# Calculated formation energy, lattice parameter c, density and band gap of crystals of space group I4mm that contain iodine

The following entries cover 7 crystals of space group I4mm that contain iodine. Their formation energy, lattice parameter c, density and band gap are calculated values, obtained with PBE in VASP.

| crystal | formation energy (eV/atom) | c (Å) | density (g/cm³) | band gap (eV) |
|---|---|---|---|---|
| BaCu2PI | −0.67 | 14.7966 | 5.5 | 0.3 |
| K2OsI5Br | −0.74 | 10.8483 | 4.6 | 0.0 |
| In4Tl4I3Br4Cl | −0.74 | 16.7325 | 5.9 | 1.6 |
| In4Tl4IBr4Cl3 | −0.81 | 16.4056 | 5.7 | 1.7 |
| Cs2SnI5Cl | −1.13 | 11.8269 | 4.1 | 0.4 |
| Rb2HfI5Cl | −1.45 | 11.3082 | 4.3 | 2.1 |
| Cs2SnICl5 | −1.46 | 10.6603 | 3.4 | 1.7 |

In this table the largest lattice parameter c belongs to In4Tl4I3Br4Cl (16.7325 Å) and the smallest to Cs2SnICl5 (10.6603 Å). There is a general tendency for the density to be higher in crystals with a larger lattice parameter c. One exception is Cs2SnI5Cl: its lattice parameter c of 11.8269 Å is larger than the 10.8483 Å of K2OsI5Br, but its density, 4.1 g/cm³, is lower than that of K2OsI5Br, 4.6 g/cm³. K2OsI5Br and Cs2SnICl5 have almost the same lattice parameter c (10.8483 Å and 10.6603 Å), but their densities differ clearly: 4.6 g/cm³ against 3.4 g/cm³.